Distance to the site's neighbours, gap between filled and empty levels and change in volume per atom for a set of rubidium-doped crystals that contain oxygen

The table below lists the distance to the site's neighbours, gap between filled and empty levels and change in volume per atom of 6 rubidium-doped crystals that contain oxygen. All values were calculated with PBEsol in Quantum ESPRESSO.

```json
[
  {"crystal": "K3NbO8", "crystal structure": "I-42m", "defect": "Rb-doped, cell of 48 atoms", "mean distance to neighbours (Å)": 2.79, "gap between filled and empty levels (eV)": 2.81, "change in volume (%)": 1.2},
  {"crystal": "K3TaO8", "crystal structure": "I-42m", "defect": "Rb-doped, cell of 24 atoms", "mean distance to neighbours (Å)": 2.80, "gap between filled and empty levels (eV)": 3.22, "change in volume (%)": 2.3},
  {"crystal": "K3GaO3", "crystal structure": "C2/m", "defect": "Rb-doped, cell of 28 atoms", "mean distance to neighbours (Å)": 2.83, "gap between filled and empty levels (eV)": 2.78, "change in volume (%)": 1.1},
  {"crystal": "SrTiO3", "crystal structure": "cubic perovskite", "defect": "Rb-doped, cell of 40 atoms", "mean distance to neighbours (Å)": 2.83, "gap between filled and empty levels (eV)": 0.00, "change in volume (%)": 0.6},
  {"crystal": "BaTiO3", "crystal structure": "P4mm", "defect": "Rb-doped, cell of 40 atoms", "mean distance to neighbours (Å)": 2.88, "gap between filled and empty levels (eV)": 0.00, "change in volume (%)": 1.0},
  {"crystal": "Ba2ZrPbO6", "crystal structure": "Fm-3m", "defect": "Rb-doped, cell of 40 atoms", "mean distance to neighbours (Å)": 3.07, "gap between filled and empty levels (eV)": 0.00, "change in volume (%)": 0.2}
]
```

The change in volume per atom and the gap between filled and empty levels tend to go together in this table: a larger change in volume per atom usually comes with a larger gap between filled and empty levels. If we separate out the 3 crystals that contain potassium, their mean gap between filled and empty levels comes to 2.94 eV, against 0.00 eV for the rest.